Effective hole mass, minimum direct gap and effective electron mass across a set of crystals that contain hafnium

We calculated the effective hole mass, minimum direct gap and effective electron mass of 10 crystals that contain hafnium with LDA, running the calculations in VASP 6.6.1. The table gathers the results.

```
crystal     structure  hole mass (mₑ)  minimum direct gap (eV)  electron mass (mₑ)
Ba2HfSi2O8       P4bm             3.3                      4.4                0.49
Hf3SnO8         P-43m             1.6                      4.1                0.84
BaCaHf2O6          Pm             1.7                      3.7                0.52
BaSrHf2O6         R3m             1.2                      3.6                0.45
BaHfAl2O6         R32             1.0                      3.2                0.56
Li2HfMoO6         R-3             1.7                      2.4                0.65
Hf2SnPbO6        Amm2             0.5                      2.4                0.33
Hf2SiSnO8        Immm             1.5                      2.1                0.41
ZrHfSiGeO8        P-1             1.7                      1.4                0.44
HfGe5N8          R-3m             0.5                      1.1                0.22
```

As a rough rule, crystals with a larger effective electron mass also tend to have a larger minimum direct gap. Li2HfMoO6 and Ba2HfSi2O8 run against this tendency. Li2HfMoO6 has the larger effective electron mass of the two (0.65 mₑ and 0.49 mₑ), while its minimum direct gap is smaller (2.4 eV and 4.4 eV). If we take only the crystals that contain barium, there are 4 of them, and their mean minimum direct gap is 3.7 eV. The remaining ones come to 2.2 eV.